### Computed Fermi velocity and density of states near the Fermi level of crystals that contain antimony

This table collects calculated Fermi velocity and density of states near the Fermi level for 6 crystals that contain antimony. The method throughout is rSCAN, and the program is GPAW. Before these calculations, the structures had been relaxed with another method, PBEsol. The mean atomic mass listed here follows from the formula alone and is not an output of the calculations.

```
crystal     structure  mean atomic mass (u)  mean Fermi velocity (×10⁵ m/s)  DOS within 0.2 eV of the Fermi level (states/eV per atom)
AlGaSbN          P3m1                    58                            9.40                                                      0.217
GaBSbAs          P3m1                    69                            9.31                                                      0.355
InNiSb2         P-4m2                   104                            5.51                                                      0.425
InAuSb2         P-4m2                   139                            7.16                                                      0.474
MnIrSb   half-Heusler                   123                            5.21                                                      0.488
InAuSb2          P3m1                   139                            6.68                                                      0.517
```

Of the crystals listed, InAuSb2 (P3m1) has the highest density of states near the Fermi level, at 0.517 states/eV per atom, and AlGaSbN has the lowest density of states near the Fermi level, at 0.217 states/eV per atom. Broadly, the density of states near the Fermi level follows the mean atomic mass: a higher mean atomic mass mostly goes with a higher density of states near the Fermi level. One exception is InAuSb2 (P-4m2). Its mean atomic mass is higher than that of MnIrSb (139 u against 123 u), yet its density of states near the Fermi level is lower (0.474 states/eV per atom against 0.488 states/eV per atom).